**Computed minimum direct gaps of crystals that contain niobium**

Calculations with WC in Quantum ESPRESSO gave the minimum direct gaps for 12 crystals that contain niobium, which are tabulated below. The calculations were carried out on structures relaxed with PBEsol. The mean atomic mass was not a result of the calculations but followed from the chemical formula.

\begin{tabular}{lrrr}
\hline
crystal & structure & minimum direct gap (eV) & mean atomic mass (u) \\
\hline
NbFeSb & half-Heusler & 1.22 & 90.17 \\
Ba2LaNbO6 & C2/m & 3.27 & 60.25 \\
Ta3NbO10 & Amm2 & 2.80 & 56.84 \\
YNbO4 & C2/c & 3.74 & 40.97 \\
Sr2ScNbO6 & Pmm2 & 1.53 & 40.91 \\
SrCa2Zr2Nb2O12 & R-3m & 2.26 & 38.32 \\
ScNbO4 & P-4m2 & 2.19 & 33.64 \\
NaNbO3 & R3m & 3.27 & 32.78 \\
NaNbO3 & P4mm & 2.57 & 32.78 \\
NaNbO3 & Amm2 & 2.96 & 32.78 \\
LiNbO3 & R-3c & 2.64 & 29.57 \\
Li2NbAsO6 & R3 & 2.99 & 27.77 \\
\hline
\end{tabular}

Among these crystals, the minimum direct gap was largest for YNbO4, with 3.74 eV, and smallest for NbFeSb, with 1.22 eV. Within this set of crystals, the minimum direct gap showed no clear dependence on the mean atomic mass.